# Crystals with the rock-salt structure: densities of states near the Fermi level

Calculations with PBEsol in GPAW gave the densities of states near the Fermi level shown here for 13 crystals with the rock-salt structure. Lattice parameters and atomic positions come from an earlier relaxation with PBE. The mean atomic mass derives from the composition alone and was not part of the calculations.

```
crystal  DOS within 0.2 eV of the Fermi level (states/eV per atom)  mean atomic mass (u)
TaC                                                          0.313                 96.48
YBi                                                          0.153                148.94
TaB                                                          0.188                 95.88
NiAs                                                         0.647                 66.81
HfN                                                          0.309                 96.25
FeO                                                          0.645                 35.92
TiN                                                          0.420                 30.94
PtSi                                                         0.432                111.58
ScP                                                          0.132                 37.97
HfC                                                          0.145                 95.25
ScN                                                          0.025                 29.48
LaBi                                                         0.146                173.94
FeSi                                                         1.469                 41.97
```

Between density of states near the Fermi level and mean atomic mass there is no evident correlation here.